For 7 point defects in crystals that contain beryllium, the distance to the site's neighbours, change in volume per atom, density of states near the Fermi level and substitution energy were calculated with PBE using VASP, and the results are collected in the following table.

| crystal | crystal structure | defect | mean distance to neighbours (Å) | change in volume (%) | DOS within 0.4 eV of the Fermi level (states/eV per atom) | substitution energy (eV) |
|---|---|---|---|---|---|---|
| BeGeAs2 | R3m | Bi-doped, cell of 28 atoms | 2.7651 | 2.9 | 0.12 | 1.193 |
| ZnBe4Pd | F-43m | In-doped, cell of 24 atoms | 2.6739 | 3.4 | 0.16 | 1.031 |
| Be3Cd2TeS4 | R3m | Cl-doped, cell of 30 atoms | 2.6605 | 2.4 | 0.22 | 1.390 |
| Be2Cu | cubic Laves | Ni-doped, cell of 24 atoms | 2.4893 | −0.9 | 0.18 | −0.692 |
| LiBe2GePb | P4/nmm | As-doped, cell of 30 atoms | 2.3705 | 0.9 | 0.20 | −0.113 |
| Be2B | antifluorite | Al-doped, cell of 48 atoms | 2.0763 | 2.0 | 0.26 | −0.030 |
| HfMnBe24 | C2/m | Zn-doped, cell of 26 atoms | 2.4598 | 2.8 | 0.21 | 0.421 |

Crystals with a higher substitution energy tend to have a larger change in volume per atom as well, although the relation is not strict. Not every pair follows this rule. With 1.390 eV against 1.031 eV, Cl-doped Be3Cd2TeS4 has a higher substitution energy than In-doped ZnBe4Pd, but its change in volume per atom is smaller: 2.4 % compared with 3.4 %. Among the crystals in the table, In-doped ZnBe4Pd has the largest change in volume per atom, at 3.4 %, and Ni-doped Be2Cu the smallest, at −0.9 %. Defect energies here refer to neutral defects and to atoms exchanged with the pure elements.